Using r2SCAN in VASP, we computed the densities of states near the Fermi level of 15 crystals of three elements. The table summarizes what came out. Structural relaxation was done separately, with PBEsol, ahead of the calculations reported here. The mean atomic mass is listed for reference only. It is taken from the formula and was not calculated.

```
crystal            mean atomic mass (u)  DOS within 0.2 eV of the Fermi level (states/eV per atom)
RbLiAu2 (P4/mmm)                 121.59                                                      0.172
Li2GaRh (F-43m)                   46.63                                                      0.310
CaIn2Si2 (P4mm)                   65.18                                                      0.145
Fe2Co3Pd (P3m1)                   65.82                                                      0.734
MgSiN2 (P-6m2)                    20.10                                                      0.526
NbMoB4 (Pmmm)                     38.68                                                      0.385
GaInP2 (Pmmn)                     61.62                                                      0.288
Fe2CoNi (R-3m)                    57.33                                                      0.864
LiFeP (P4/nmm)                    31.25                                                      0.475
HfNb3N4 (Pm-3m)                   64.15                                                      0.416
Al4Ni3Pt (Cmmm)                   59.89                                                      0.355
Co2PdSi6 (P-3m1)                  43.64                                                      0.220
GaFe2Ru (Heusler)                 70.62                                                      0.915
AlNiCu (P3m1)                     49.74                                                      0.509
ScZrIr4 (F-43m)                  150.84                                                      0.646
```

There is no clear connection here between density of states near the Fermi level and mean atomic mass. The highest density of states near the Fermi level in the table belongs to GaFe2Ru, and the lowest density of states near the Fermi level belongs to CaIn2Si2. For the 4 crystals that contain iron, the mean density of states near the Fermi level comes to 0.747 states/eV per atom. For all others it comes to 0.361 states/eV per atom.